For 7 films with (110) faces that contain sulfur I calculated the surface energy and mean nearest-neighbour distance with PET-OMat-S+D3(BJ), using UPET 0.3.1. The results are in the table.

| crystal | crystal structure | film | surface energy (J/m²) | mean nearest-neighbour distance (Å) |
|---|---|---|---|---|
| HgS(110) | zinc blende | 18.7 Å | 0.367 | 2.53 |
| InAgS2(110) | I-42d | 6.2 Å | 0.565 | 2.44 |
| CuInS2(110) | I-42d | 7.8 Å | 0.671 | 2.30 |
| AgGaS2(110) | I-42d | 7.9 Å | 0.583 | 2.31 |
| TiSnS4(110) | Imma | 10.0 Å | 0.529 | 2.38 |
| CdS(110) | zinc blende | 18.8 Å | 0.560 | 2.52 |
| ZnS(110) | zinc blende | 9.5 Å | 0.692 | 2.29 |

The lowest surface energy belonged to HgS(110) (0.367 J/m²) and the highest surface energy to ZnS(110) (0.692 J/m²). Crystals with a higher surface energy mostly had a smaller mean nearest-neighbour distance. This did not hold for InAgS2(110) compared with TiSnS4(110). With a higher surface energy of 0.565 J/m² against 0.529 J/m², InAgS2(110) still had a larger mean nearest-neighbour distance, 2.44 Å against 2.38 Å.